Mean nearest-neighbour distance and band gap of films that contain potassium

The table lists the mean nearest-neighbour distance and band gap of 10 films that contain potassium, as calculated with PBE in CP2K.

```
crystal                crystal structure                    film  mean nearest-neighbour distance (Å)  band gap (eV)
KSn2AsBr2(11-20)                   P-6m2                   4.2 Å                                 2.93            1.2
K2PtBr6(111)                       Fm-3m                   5.8 Å                                 2.71            1.6
KLuF4(11-20)                        R-3m                   3.9 Å                                 2.21            6.0
KAlBrF3(100)                           –  7 Å, Br at the surface                                 2.00            4.5
KAlClF3(100)                           –  7 Å, Cl at the surface                                 1.96            5.1
KAlF4(100)                             –   7 Å, F at the surface                                 1.87            6.4
K3Ca3Se2C3O7F3(11-20)                  –  8 Å, Se at the surface                                 1.82            2.7
K3Ca3C3S2O7F3(11-20)                   –   8 Å, S at the surface                                 1.81            3.3
KCaCO3F(11-20)                         –   8 Å, O at the surface                                 1.77            3.8
KYC4(010)                           C2/m                   3.9 Å                                 1.74            3.1
```

The mean nearest-neighbour distance ranges from 1.74 Å for KYC4(010) to 2.93 Å for KSn2AsBr2(11-20). The band gap and the mean nearest-neighbour distance vary largely independently of each other in the table.